# Calculated volume per atom and formation energy, crystals of space group P-6m2 that contain carbon

The table below lists the volume per atom and formation energy of 8 crystals of space group P-6m2 that contain carbon, all calculated with LDA in SIESTA 5.4.2.

```
crystal   volume per atom (Å³)  formation energy (eV/atom)
ZrTiWC                   14.27                      -0.246
Nb3CN2                   10.73                      -1.311
Zr3TaC4                  14.20                      -0.614
Nb2VCN2                  10.01                      -1.237
ZrTaAlC                  15.08                      -0.679
TaNbC2                   12.70                      -0.463
TaNb2CN2                 10.69                      -1.321
GeSnC2                   16.69                       1.316
```

A higher formation energy tended to go with a larger volume per atom in this table. Against this tendency, the volume per atom of TaNbC2 (12.70 Å³) was smaller than that of ZrTaAlC (15.08 Å³), even though TaNbC2 had the higher formation energy (-0.463 eV/atom against -0.679 eV/atom). The 3 crystals that contain nitrogen had a mean volume per atom of 10.48 Å³. The others had a mean of 14.59 Å³. Of the crystals in the table, GeSnC2 had the largest volume per atom (16.69 Å³) and Nb2VCN2 the smallest volume per atom (10.01 Å³).